We calculated bulk modulus, density and volume per atom for 9 crystals that contain sulfur with PBE+D3(BJ), using VASP. The table gives the results. The mean atomic mass is not a calculated result but follows from the formula.

```
crystal    structure  bulk modulus (GPa)  mean atomic mass (u)  density (g/cm³)  volume per atom (Å³)
Al2S3          P-3m1               46.92                    30             2.75                 18.15
Zn2SO4          P2/c               52.08                    32             3.80                 14.15
TiS2           Fd-3m               55.96                    37             3.36                 18.43
ZrSiS         P4/nmm              139.55                    50             5.06                 16.56
GaS        rock salt               73.86                    51             4.80                 17.60
GaSBr           Pmmn               27.48                    61             4.40                 22.87
TiPtSe2S2         Pm               45.84                    78             6.63                 19.42
W2TeS3        Pmc2_1               58.52                    99             8.51                 19.24
HfTeS            R3m               32.96                   113             7.30                 25.66
```

Where the mean atomic mass is higher, the volume per atom is mostly larger as well. One exception is ZrSiS compared with Al2S3: its mean atomic mass is higher (50 u against 30 u), but its volume per atom is smaller (16.56 Å³ against 18.15 Å³). The volume per atom is largest for HfTeS, at 25.66 Å³, and smallest for Zn2SO4, at 14.15 Å³.